Birefringence and entropy at 298 K of crystals of space group R-3m: calculated values

Listed below are 13 crystals of space group R-3m with their birefringence and entropy at 298 K. These are calculated values, obtained with PBEsol in VASP.

```
crystal,"birefringence, extraordinary less ordinary index",entropy at 298 K (J/(K·mol of atoms))
MgCN2,0.548,14.30
CaCN2,0.511,17.89
InAlN2,0.128,17.46
NaHF2,0.075,21.91
ScAlN2,-0.023,13.22
Sc2AlInN4,-0.038,16.89
LaOF,-0.082,24.69
Ba2CuClO2,-0.091,34.35
CsLuS2,-0.152,37.58
CuScO2,-0.165,22.13
LiYS2,-0.220,28.41
GaCuO2,-0.293,20.88
KYS2,-0.298,31.69
```

Crystals with a higher entropy at 298 K tend, on the whole, to have a lower birefringence. For Ba2CuClO2 and GaCuO2 the tendency is reversed. The entropy at 298 K is 34.35 J/(K·mol of atoms) for Ba2CuClO2 and 20.88 J/(K·mol of atoms) for GaCuO2, while the birefringence is -0.091 and -0.293, so that the birefringence of Ba2CuClO2 is higher despite its higher entropy at 298 K. The entropy at 298 K is highest for CsLuS2 and lowest for ScAlN2, at 37.58 J/(K·mol of atoms) and 13.22 J/(K·mol of atoms).